## Fermi velocity, lattice parameter a, formation energy and density for a set of crystals with the rock-salt structure

The table below lists the Fermi velocity, lattice parameter a, formation energy and density of 9 crystals with the rock-salt structure. All values were calculated with rSCAN in VASP.

| crystal | mean Fermi velocity (×10⁵ m/s) | a (Å) | formation energy (eV/atom) | density (g/cm³) |
|---|---|---|---|---|
| VN | 4.429 | 4.097 | −1.185 | 6.3 |
| VC | 4.845 | 4.143 | −0.586 | 5.9 |
| TiN | 7.343 | 4.231 | −1.978 | 5.4 |
| TaC | 10.022 | 4.461 | −0.743 | 14.4 |
| NbC | 8.279 | 4.500 | −0.610 | 7.6 |
| HfN | 11.220 | 4.507 | −2.011 | 14.0 |
| NiSb | 9.214 | 5.215 | 0.043 | 8.5 |
| GaAs | 9.256 | 5.328 | −0.035 | 6.4 |
| PdTe | 9.913 | 5.573 | −0.274 | 9.0 |

In general, the density rises with the Fermi velocity, though not in every case. TiN and VN run against this tendency. TiN has the higher Fermi velocity (7.343 ×10⁵ m/s against 4.429 ×10⁵ m/s), yet its density is lower (5.4 g/cm³ against 6.3 g/cm³).